Films that contain oxygen: calculated ionisation energy and minimum direct gap

The table below collects the ionisation energy and minimum direct gap of 12 films that contain oxygen, all of which were calculated at the LAK level with VASP 6.6.1. All crystals were first relaxed at the r2SCAN level, and these structures were then used throughout.

\begin{tabular}{lrrrr}
\hline
crystal & crystal structure & film & ionisation energy (eV) & minimum direct gap (eV) \\
\hline
LaCuO2(11-20) & R-3m & 7.6 Å & 3.808 & 2.30 \\
HfO2(010) & P2\_1/c & 10.3 Å & 3.914 & 2.05 \\
Ag2O(111) & Pn-3m & 10.9 Å & 5.158 & 0.66 \\
Ba2YNbO6(110) & Fm-3m & 6.0 Å & 5.247 & 2.53 \\
MgHf2O5(001) & Cmcm & 10.4 Å & 5.733 & 4.15 \\
Ta2O5(010) & Cmmm & 13.1 Å & 5.903 & 2.65 \\
PbHBrO(100) & Pnma & 3.6 Å & 6.264 & 3.32 \\
Zn2AgBO4(100) & I-42m & 11.8 Å & 6.709 & 1.14 \\
Al4GeO8(001) & C2/m & 22.8 Å & 6.902 & 2.99 \\
SnSiO4(100) & P-42\_1m & 9.1 Å & 7.756 & 2.82 \\
TiO2(10-11) & P6\_222 & 3.9 Å & 7.848 & 3.10 \\
TiGeO4(010) & Cmmm & 13.0 Å & 8.168 & 1.90 \\
\hline
\end{tabular}

The ionisation energies do not follow the minimum direct gaps in any recognisable way across these crystals. The ionisation energy spans the range from 3.808 eV for LaCuO2(11-20) to 8.168 eV for TiGeO4(010).